Values of maximum zone-centre phonon frequency without LO shift, bulk modulus, Young's modulus and volume per atom are given for 11 crystals of space group Amm2. All were obtained from PET-OMat-S calculations performed with UPET 0.3.1.

| crystal | max. phonon at Γ, no LO shift (cm⁻¹) | bulk modulus (GPa) | Young's modulus (GPa) | volume per atom (Å³) |
|---|---|---|---|---|
| MnFeCoNi9 | 284.5 | 177.1 | 235 | 11.048 |
| Co4Ir2WMo | 259.2 | 267.3 | 359 | 12.775 |
| Ni3Ru7 | 256.5 | 261.9 | 329 | 12.978 |
| TiAl2CoCu2 | 345.0 | 132.9 | 91 | 13.223 |
| Ti3Ga2Cu3B | 495.4 | 119.2 | 82 | 13.751 |
| IrRu5WMo | 228.9 | 277.7 | 359 | 14.336 |
| TiAl4Ni | 369.1 | 111.4 | 171 | 14.701 |
| ZrWSi4 | 404.6 | 145.9 | 171 | 15.400 |
| Zr2VIr3Si3 | 409.1 | 198.4 | 244 | 15.470 |
| PdPt5Ge3 | 241.6 | 172.6 | 77 | 15.795 |
| In4Sb3P | 261.2 | 40.9 | 49 | 33.856 |

The mean Young's modulus is 321 GPa for the 3 crystals that contain iridium and 151 GPa for the rest. Where the bulk modulus is higher, the Young's modulus is mostly higher too. PdPt5Ge3 departs from this tendency: its bulk modulus is higher than that of TiAl4Ni (172.6 GPa against 111.4 GPa), yet its Young's modulus is lower (77 GPa against 171 GPa).